## Screening of crystals that contain scandium by densities of states near the Fermi level

Using GPAW with PBE, we computed the densities of states near the Fermi level for a set of 8 crystals that contain scandium, listed in the table that follows. The geometries used here come from an earlier relaxation with LDA. The mean atomic mass listed for each crystal is fixed by its formula and is not an outcome of the calculations.

| crystal | structure | mean atomic mass (u) | DOS within 0.2 eV of the Fermi level (states/eV per atom) |
|---|---|---|---|
| ScTa2Fe | P4/mmm | 115.7 | 0.917 |
| La3Sc | P6_3/mmc | 115.4 | 1.422 |
| ScCoTeSe | P3m1 | 77.6 | 0.767 |
| Sc3AuN | Pm-3m | 69.2 | 1.290 |
| Sc3InN | Pm-3m | 52.7 | 0.449 |
| YSc2N3 | I4/mmm | 36.8 | 0.020 |
| Sc3AlN | Pm-3m | 35.2 | 0.447 |
| Sc2VN3 | P-3m1 | 30.5 | 0.271 |

- The highest density of states near the Fermi level belongs to La3Sc and the lowest density of states near the Fermi level to YSc2N3, with 1.422 states/eV per atom and 0.020 states/eV per atom respectively.
- Sorting the table by density of states near the Fermi level shows that the mean atomic mass mostly increases along with it, in the sense that a higher density of states near the Fermi level tends to go with a higher mean atomic mass.
- Compare La3Sc with ScTa2Fe: the density of states near the Fermi level is higher for La3Sc (1.422 states/eV per atom against 0.917 states/eV per atom), while the mean atomic mass is lower (115.4 u against 115.7 u).